For 12 crystals of three elements, densities were calculated with PBE, using VASP 6.6.1. The table gives the results. Mean atomic masses come from the formulas, not from the calculations.

```
crystal   structure  mean atomic mass (u)  density (g/cm³)
ZrHf2C3        C2/m                    81             10.6
ZrPd3Ge2       Cmmm                    93              9.0
CoTeH      P6_3/mmc                    63              8.0
Y2RhC3     P6_3/mmc                    53              6.1
Nb2SiO       P6/mmm                    57              6.0
LaTiH3         Amm2                    38              4.8
CdS2O2       I4/mmm                    42              3.9
AlGe6S        Fm-3m                    62              3.4
BaMg3H4        P3m1                    27              2.6
Al3BP4       Pmn2_1                    27              2.5
MgSi4N       P6/mmm                    25              1.6
LiSi2B3      P6/mmm                    16              1.5
```

Of all entries, ZrHf2C3 shows the highest density (10.6 g/cm³) and LiSi2B3 the lowest (1.5 g/cm³). Crystals with a higher mean atomic mass mostly have a higher density as well. The tendency does not always hold. For AlGe6S, the mean atomic mass is higher than for Y2RhC3 (62 u against 53 u), and still its density is lower (3.4 g/cm³ against 6.1 g/cm³). Volume per atom decides it. For AlGe6S it is 30.0 Å³, for Y2RhC3 only 14.3 Å³. Because density is mean atomic mass over volume per atom, AlGe6S ends up less dense than Y2RhC3 in spite of its heavier atoms. Nearly equal mean atomic mass (63 u for CoTeH, 62 u for AlGe6S) comes here with clearly different density, 8.0 g/cm³ against 3.4 g/cm³. Averaged over the 3 crystals that contain silicon, the density comes to 3.0 g/cm³. Over the others it comes to 5.7 g/cm³. With PBE, densities usually come out slightly low, since volumes come out slightly larger than measured.